Table of defect formation energy, outward shift of the neighbours and maximum shift of a host atom: point defects in crystals that contain silicon

For 15 point defects in crystals that contain silicon we have calculated the defect formation energy, outward shift of the neighbours and maximum shift of a host atom with SevenNet-0, and the runs were done in SevenNet 0.13.0. The results are tabulated below.

| crystal | crystal structure | defect | defect formation energy (eV) | mean outward shift of neighbours (Å) | max. shift of a host atom (Å) |
|---|---|---|---|---|---|
| Si6GeC5 | Cm | Si-on-C antisite (site 4 of 5), cell of 24 atoms | 3.5 | 0.30 | 0.33 |
| ZrHfSi2O8 | I-4m2 | Hf-on-Si antisite (site 2 of 2), cell of 36 atoms | 0.9 | 0.24 | 0.26 |
| Si5Sn | P2/m | Sn-on-Si antisite (site 2 of 5), cell of 24 atoms | 0.6 | 0.18 | 0.23 |
| SiGeO4 | Cmmm | Si vacancy, cell of 23 atoms | 14.5 | 0.13 | 0.20 |
| Si3GeSn2N8 | Pm | Ge-on-Si antisite (site 2 of 3), cell of 28 atoms | 2.1 | 0.09 | 0.10 |
| HfTiMo2Si4 | Pm | Hf-on-Ti antisite, cell of 32 atoms | 0.4 | 0.07 | 0.09 |
| SrSi2 | I4_1/amd | Si vacancy, cell of 29 atoms | -0.3 | 0.06 | 0.11 |
| HfTi2TaSi8 | Pm | Si vacancy (site 3 of 8), cell of 23 atoms | 1.1 | 0.01 | 0.28 |
| NbSi2 | P6_222 | Nb vacancy, cell of 26 atoms | 2.8 | -0.03 | 0.15 |
| W2Si3Ge | P2/m | Si-on-Ge antisite, cell of 24 atoms | -0.6 | -0.03 | 0.05 |
| SiGe7 | Pmn2_1 | Si-on-Ge antisite (site 5 of 7), cell of 32 atoms | 0.0 | -0.04 | 0.05 |
| SiGe4 | Imma | Si-on-Ge antisite (site 4 of 4), cell of 30 atoms | 0.0 | -0.04 | 0.05 |
| CoNi3Si8 | Cmmm | Ni vacancy (site 2 of 2), cell of 23 atoms | 2.0 | -0.09 | 0.14 |
| Si5GeN8 | Pm | N vacancy (site 3 of 8), cell of 27 atoms | 4.0 | -0.15 | 0.38 |
| SiSnC2 | P3m1 | C-on-Si antisite (site 3 of 3), cell of 36 atoms | 4.8 | -0.29 | 0.37 |

Outward shift of the neighbours runs from -0.29 Å for the C-on-Si antisite in SiSnC2 up to 0.30 Å for the Si-on-C antisite in Si6GeC5. Maximum shift of a host atom and outward shift of the neighbours do not appear to be connected in any clear way across these crystals.